Computed volume per atom and formation energy in crystals that contain tin

Below are 15 crystals that contain tin. Their volume per atom and formation energy come from WC calculations run in SIESTA. The mean atomic mass is read off the formula, so it does not depend on the calculations.

```
crystal             mean atomic mass (u)  volume per atom (Å³)  formation energy (eV/atom)
GeSn4Pb7 (Cm)                     166.49                  38.2                       0.235
InCu7Ag2Sn2 (P3m1)                 84.40                  14.9                       0.059
CuAgAuSn (F-43m)                  121.77                  17.1                       0.041
Ag2AuSn3 (Cmmm)                   128.14                  21.3                       0.024
Mn4Sn2CN (P-3m1)                   60.40                  12.5                      −0.113
Na2SnBi5 (I4/mmm)                 151.20                  29.5                      −0.154
Sn6O (P-31m)                      104.04                  24.3                      −0.182
Sn4TeSe2S (Pmm2)                   99.06                  27.6                      −0.441
SnPbSeS (Pmm2)                    109.24                  27.0                      −0.550
Zn2SiSnN4 (Pc)                     41.70                  11.9                      −0.563
Ba2SnPbO6 (P4/mmm)                 69.66                  15.3                      −2.044
Si2SnO6 (C2)                       30.10                  13.3                      −2.190
SrSnO3 (R-3c)                      50.87                  13.5                      −2.310
Zr2GeSnO8 (Cmm2)                   41.81                  12.0                      −2.591
Sr2HfSnO6 (I4/m)                   56.84                  13.5                      −3.058
```

On the whole, the mean atomic mass rises with the formation energy: where the formation energy is higher, the mean atomic mass tends to be higher too. InCu7Ag2Sn2 and Na2SnBi5 go the other way. Although the formation energy of InCu7Ag2Sn2 is higher (0.059 eV/atom versus −0.154 eV/atom), its mean atomic mass of 84.40 u is lower than the 151.20 u found for Na2SnBi5.

The same holds for Mn4Sn2CN against SnPbSeS. With −0.113 eV/atom, the formation energy of Mn4Sn2CN is higher than that of SnPbSeS (−0.550 eV/atom), and still the mean atomic mass of Mn4Sn2CN, 60.40 u, is lower than that of SnPbSeS, 109.24 u. The formation energy ranges from −3.058 eV/atom for Sr2HfSnO6 up to 0.235 eV/atom for GeSn4Pb7. The mean formation energy is −2.062 eV/atom for the 6 crystals that contain oxygen and −0.162 eV/atom for those that do not.